### Exercise: comparing minimum direct gap, surface energy, electron affinity and mean nearest-neighbour distance across films with (110) faces

Here we look at 11 films with (110) faces. Their minimum direct gap, surface energy, electron affinity and mean nearest-neighbour distance were calculated with PBE, using VASP, and are collected in the table.

| crystal | crystal structure | film | minimum direct gap (eV) | surface energy (J/m²) | electron affinity (eV) | mean nearest-neighbour distance (Å) |
|---|---|---|---|---|---|---|
| Ba2CaMoO6(110) | Fm-3m | 9.0 Å | 1.940 | 0.9 | 3.219 | 2.13 |
| Mg3ZnO4(110) | P4/mmm | 10.7 Å | 2.763 | 0.8 | 2.506 | 2.12 |
| GaP(110) | zinc blende | 7.8 Å | 1.864 | 0.7 | 4.078 | 2.36 |
| MgZnO2(110) | P4/mmm | 4.3 Å | 2.451 | 0.7 | 3.478 | 2.13 |
| MgSnAs2(110) | I-42d | 8.7 Å | 1.040 | 0.5 | 4.288 | 2.61 |
| CdSiAs2(110) | I-42d | 8.5 Å | 0.854 | 0.5 | 4.256 | 2.43 |
| LiCdAs(110) | half-Heusler | 6.7 Å | 0.545 | 0.5 | 3.774 | 2.69 |
| GePb(110) | zinc blende | 4.6 Å | 0.786 | 0.4 | 4.003 | 2.77 |
| InSb(110) | zinc blende | 14.1 Å | 0.404 | 0.4 | 4.119 | 2.86 |
| TiSnS4(110) | Imma | 10.2 Å | 0.858 | 0.2 | 5.414 | 2.40 |
| HfSnS4(110) | I4_1/a | 8.8 Å | 1.047 | 0.2 | 4.999 | 2.44 |

Crystals with a higher surface energy mostly have a smaller electron affinity. A case that runs against it is MgSnAs2(110), whose surface energy of 0.5 J/m² exceeds the 0.4 J/m² of GePb(110), while its electron affinity of 4.288 eV is larger than the value for GePb(110), 4.003 eV. We see the same departure from the trend for GaP(110) and LiCdAs(110). Although GaP(110) has a higher surface energy than LiCdAs(110) (0.7 J/m² versus 0.5 J/m²), its electron affinity (4.078 eV) is larger than that of LiCdAs(110) (3.774 eV).